For 13 crystals with the Heusler structure, the linear thermal expansion coefficient at 300 K and Drude plasma energy were computed at the PBEsol level in VASP 6.6.1 and are listed here.

| crystal | linear thermal expansion at 300 K (×10⁻⁶/K) | Drude plasma energy (eV) |
|---|---|---|
| MgInNi2 | 15 | 6.6 |
| LiPd2Ge | 15 | 7.0 |
| MgInAg2 | 23 | 7.6 |
| TiAlRu2 | 7 | 4.9 |
| TiAlNi2 | 11 | 4.2 |
| LuInCu2 | 15 | 5.3 |
| LiIn2Rh | 15 | 7.0 |
| Li2MgTl | 36 | 6.7 |
| TaNbMo2 | 5 | 8.3 |
| NbWMo2 | 5 | 7.7 |
| TiNbMo2 | 7 | 7.8 |
| LiGa2Pd | 19 | 7.1 |
| TiNbRu2 | 8 | 4.7 |

We found no clear connection between the Drude plasma energy and the linear thermal expansion coefficient at 300 K of these crystals.